The following 11 crystals that contain sodium were calculated with PBE in VASP 6.6.1. The table gives their density, volume per atom and band gap.

| crystal | density (g/cm³) | volume per atom (Å³) | band gap (eV) |
|---|---|---|---|
| KNaAu4 (P6_3mc) | 10.541 | 22.32 | 0.00 |
| NaEuGa6 (P4/mmm) | 6.082 | 20.25 | 0.00 |
| Na2ZnSnO4 (C2/m) | 5.114 | 11.94 | 1.55 |
| KNa3Cu4Mo4N8 (I-4m2) | 4.600 | 15.49 | 0.00 |
| NaTiTlF6 (F-43m) | 4.175 | 17.20 | 3.75 |
| Na3I2Br (P-3m1) | 3.471 | 32.11 | 3.36 |
| Na2SbH2I (Pm) | 3.432 | 23.92 | 0.46 |
| NaCrS2 (C2/m) | 3.220 | 17.94 | 1.07 |
| Na9Sn4 (Cmcm) | 3.027 | 28.77 | 0.00 |
| NaLi2CrF6 (Fm-3m) | 2.509 | 13.42 | 2.41 |
| NaLi2Si (I4/mmm) | 1.557 | 17.32 | 0.00 |

Across the table, KNaAu4 is at the top end of the density range with 10.541 g/cm³, and NaLi2Si is at the bottom end with 1.557 g/cm³. Sorting by density does not produce any recognizable order in the band gap.

With PBE, calculated band gaps usually fall below the measured ones.